The table lists 12 crystals of three elements with their minimum direct gap and mean nearest-neighbour distance. We calculated these values with PBE, using VASP. Unlike the other columns, the mean atomic mass comes from the formula.

```
crystal    structure  minimum direct gap (eV)  mean nearest-neighbour distance (Å)  mean atomic mass (u)
Bi2Se3O10       C2/c                      3.3                                1.787                 54.32
Ga3As2P       P6_3mc                      0.5                                2.435                 65.00
LuSc3O6           R3                      4.4                                2.088                 40.58
HfPbO3          P4mm                      2.7                                2.155                 86.74
Cd3TeSe2        Imm2                      0.4                                2.714                103.80
Ta2Pb4O9       P-3m1                      2.6                                2.143                 88.98
Si6GeSn          R3m                      0.3                                2.422                 44.98
AlIn3N4         C2/m                      0.7                                2.204                 53.43
ZrHfO4      P2_12_12                      4.3                                2.051                 55.62
HfTi3O8           P2                      2.7                                1.905                 37.51
ZrC2O6          C222                      3.0                                1.446                 23.47
Ge3SnO8         C2/m                      0.9                                1.924                 38.72
```

At 4.4 eV, LuSc3O6 shows the largest minimum direct gap of the set. Si6GeSn shows the smallest, with 0.3 eV. A larger minimum direct gap usually goes with a smaller mean nearest-neighbour distance in this set. LuSc3O6 and HfTi3O8 run against this trend. LuSc3O6 has the larger minimum direct gap (4.4 eV against 2.7 eV). Yet its mean nearest-neighbour distance is larger (2.088 Å against 1.905 Å). The trend likewise fails for HfPbO3 and Ge3SnO8. With 2.7 eV against 0.9 eV, HfPbO3 has the larger minimum direct gap. The mean nearest-neighbour distance of HfPbO3 (2.155 Å) is still larger than that of Ge3SnO8 (1.924 Å).